Computed values for helium interstitials: gap between filled and empty levels, maximum shift of a host atom and defect formation energy

I calculated the gap between filled and empty levels, maximum shift of a host atom and defect formation energy of 9 helium interstitials with PBEsol, using VASP 6.6.1, and put the results in the table below.

\begin{tabular}{lrrrrr}
\hline
crystal & crystal structure & defect & gap between filled and empty levels (eV) & max. shift of a host atom (Å) & defect formation energy (eV) \\
\hline
GaIn3P4 & P-43m & He interstitial, cell of 33 atoms & 0.81 & 0.03 & 0.64 \\
MgZnO2 & P3m1 & He interstitial, cell of 37 atoms & 1.82 & 0.03 & 1.04 \\
GeO2 & I-42d & He interstitial, cell of 25 atoms & 3.83 & 0.04 & 0.26 \\
SiO2 & P4\_12\_12 & He interstitial, cell of 25 atoms & 5.72 & 0.05 & 0.21 \\
SiC & zinc blende & He interstitial, cell of 55 atoms & 1.41 & 0.05 & 2.79 \\
Si2C3 & I-4m2 & He interstitial, cell of 51 atoms & 1.32 & 0.06 & 3.11 \\
InCuSe2 & P-4m2 & He interstitial, cell of 33 atoms & 0.00 & 0.09 & 0.64 \\
Ba2ZrTe2S2 & I4/mmm & He interstitial, cell of 36 atoms & 0.00 & 0.12 & 0.59 \\
K2ZrO3 & Pnma & He interstitial, cell of 25 atoms & 3.86 & 0.17 & 0.65 \\
\hline
\end{tabular}

Averaged over the 4 crystals that contain oxygen, the gap between filled and empty levels is 3.81 eV. For the rest it is 0.71 eV. As far as I can tell, the defect formation energy doesn't follow the gap between filled and empty levels here, in either direction. Each defect is neutral, and its energy assumes atoms are exchanged with the pure elements.